# Calculated band gap, mean nearest-neighbour distance and density for crystals of space group P31m

I ran PBE calculations in GPAW for 11 crystals of space group P31m. The table gives their band gap, mean nearest-neighbour distance and density. Unlike the other columns, the mean atomic mass is fixed by the formula. The band gaps here are from PBE. Those are usually smaller than what is measured.

\begin{tabular}{lrrrr}
\hline
crystal & mean atomic mass (u) & band gap (eV) & mean nearest-neighbour distance (Å) & density (g/cm³) \\
\hline
Hg6Te3SeS2 & 144.1 & 0.00 & 2.69 & 7.373 \\
ZnHg8Te6S3 & 140.7 & 0.00 & 2.68 & 7.187 \\
Al3Ga2InSb6 & 88.8 & 0.25 & 2.70 & 4.777 \\
Li3Sc2AlAs3I3 & 61.9 & 1.13 & 2.66 & 4.102 \\
AlIn5N6 & 57.1 & 0.20 & 2.06 & 6.348 \\
Al5GaAs6 & 54.5 & 1.34 & 2.48 & 3.828 \\
Si3GePb2C6 & 53.6 & 1.23 & 1.97 & 6.711 \\
Al6As5P & 47.3 & 1.76 & 2.44 & 3.398 \\
Si5Sn & 43.2 & 0.27 & 2.40 & 3.162 \\
Y3ScAl6In2N12 & 36.3 & 1.82 & 1.98 & 4.403 \\
Si5Ge & 35.5 & 0.44 & 2.37 & 2.809 \\
\hline
\end{tabular}

Crystals with a higher mean atomic mass mostly have a smaller band gap. It is a tendency, not a strict rule. Al5GaAs6 is one case that doesn't fit. Its mean atomic mass of 54.5 u is higher than the 43.2 u of Si5Sn. Its band gap of 1.34 eV is larger than the 0.27 eV of Si5Sn.

A further case is Al6As5P next to Si5Ge. The mean atomic mass is 47.3 u for Al6As5P and 35.5 u for Si5Ge, which makes it higher for Al6As5P. The band gap of Al6As5P, at 1.76 eV, is still larger than that of Si5Ge, at 0.44 eV. For the 3 crystals that contain arsenic, I get a mean band gap of 1.41 eV. The remaining ones give 0.53 eV.